**Calculated density and Young's modulus of crystals that contain rubidium**

This section collects density and Young's modulus for 12 crystals that contain rubidium. The values are results of PBEsol calculations carried out with VASP 6.6.1.

| crystal | density (g/cm³) | Young's modulus (GPa) |
|---|---|---|
| RbAsO3 (cubic perovskite) | 5.934 | 262 |
| RbCuF3 (cubic perovskite) | 5.120 | 94 |
| RbMnH3 (cubic perovskite) | 3.768 | 80 |
| RbInSe2 (R-3m) | 5.259 | 49 |
| RbAgS (P4/nmm) | 5.092 | 38 |
| Cs3RbF4 (Im-3m) | 5.229 | 32 |
| CsRb2Cl3 (P-3m1) | 3.661 | 27 |
| Rb2KAsF6 (Fm-3m) | 3.546 | 27 |
| RbYTeO (Pmm2) | 4.047 | 25 |
| Rb2KNaS6 (Cm) | 2.689 | 24 |
| Rb2ZnNiCl6 (P-3m1) | 3.451 | 16 |
| RbICl2 (R-3m) | 3.627 | 13 |

The highest Young's modulus in the table belongs to RbAsO3, at 262 GPa, and the lowest to RbICl2, at 13 GPa. The density and the Young's modulus tend to rise together: a higher density usually comes with a higher Young's modulus. Against this trend, Cs3RbF4 has a higher density than RbMnH3 (5.229 g/cm³ versus 3.768 g/cm³), and still the Young's modulus of Cs3RbF4 is lower: 32 GPa against 80 GPa.